# Data on surface energy, density of states near the Fermi level and work function for films with (100) faces

For 14 films with (100) faces, the surface energy, density of states near the Fermi level and work function were calculated with PBEsol using GPAW 26.7.0 and are given below.

```
crystal          crystal structure    film  surface energy (J/m²)  DOS within 0.2 eV of the Fermi level (states/eV per atom)  work function (eV)
FeCoB2(100)                 Pmn2_1   6.0 Å                   3.42                                                       0.64                 5.2
ZrTaIr2Si2(100)             Pmn2_1   7.7 Å                   2.93                                                       0.69                 4.6
NbSiAs(100)                 P4/nmm   7.0 Å                   2.12                                                       0.60                 4.5
WSiGe(100)                    C2/m   8.3 Å                   2.17                                                       0.53                 4.5
LiIr3(100)                    Imm2   5.3 Å                   2.96                                                       0.98                 4.5
Mn2CuSn(100)                  Ama2   4.3 Å                   1.42                                                       1.08                 4.5
Al6Ag(100)                    C2/m   4.3 Å                   1.16                                                       0.52                 4.4
ZrPtSi2(100)                Pmn2_1   6.1 Å                   1.44                                                       0.51                 4.3
Ti2Si3Ge(100)                   C2   6.3 Å                   1.98                                                       0.65                 4.3
HfVSi(100)                  P4/nmm   9.1 Å                   2.83                                                       0.85                 4.2
AlCu(100)                     C2/m  10.8 Å                   1.74                                                       0.31                 4.1
Hf4CN(100)                    Cmmm  15.0 Å                   2.60                                                       0.59                 3.6
Ti2Mo2CN(100)                 Imm2   4.2 Å                   2.13                                                       0.93                 3.6
BaPb(100)                     Cmcm   5.3 Å                   0.66                                                       1.44                 2.3
```

The density of states near the Fermi level spans from 0.31 states/eV per atom for AlCu(100) to 1.44 states/eV per atom for BaPb(100). The surface energy varies without a discernible dependence on the density of states near the Fermi level. A nearly equal density of states near the Fermi level does not imply a similar surface energy: FeCoB2(100) and Ti2Si3Ge(100) show 0.64 states/eV per atom and 0.65 states/eV per atom, but 3.42 J/m² and 1.98 J/m².